## Point defects in crystals that contain chromium: outward shift of the neighbours and maximum shift of a host atom

This data set holds 9 point defects in crystals that contain chromium with their outward shift of the neighbours and maximum shift of a host atom, all calculated with PET-OMat-S using UPET.

| crystal | crystal structure | defect | mean outward shift of neighbours (Å) | max. shift of a host atom (Å) |
|---|---|---|---|---|
| LaCr2BO6 | R32 | Cr-on-La antisite, cell of 40 atoms | -0.535 | 0.62 |
| Cr2TeSe | P-3m1 | Se-on-Te antisite, cell of 32 atoms | -0.096 | 0.10 |
| Cr6InSi | Pm-3 | Si vacancy, cell of 31 atoms | -0.051 | 0.05 |
| CrAuO2 | R-3m | Cr-on-Au antisite, cell of 28 atoms | -0.048 | 0.05 |
| MnCrB2 | Amm2 | Mn-on-Cr antisite, cell of 24 atoms | -0.006 | 0.02 |
| CrPdO2 | R-3m | Pd vacancy, cell of 27 atoms | 0.004 | 0.07 |
| CrGeTe3 | – | Te vacancy, sheet, cell of 29 atoms | 0.008 | 0.73 |
| CaCrO4 | I4_1/amd | Ca vacancy, cell of 35 atoms | 0.058 | 0.08 |
| CrBO3 | R-3c | Cr-on-B antisite, cell of 40 atoms | 0.240 | 0.26 |

The table showed no evident trend linking the maximum shift of a host atom to the outward shift of the neighbours. The maximum shift of a host atom was largest for the Te vacancy in CrGeTe3 and smallest for the Mn-on-Cr antisite in MnCrB2, with values of 0.73 Å and 0.02 Å.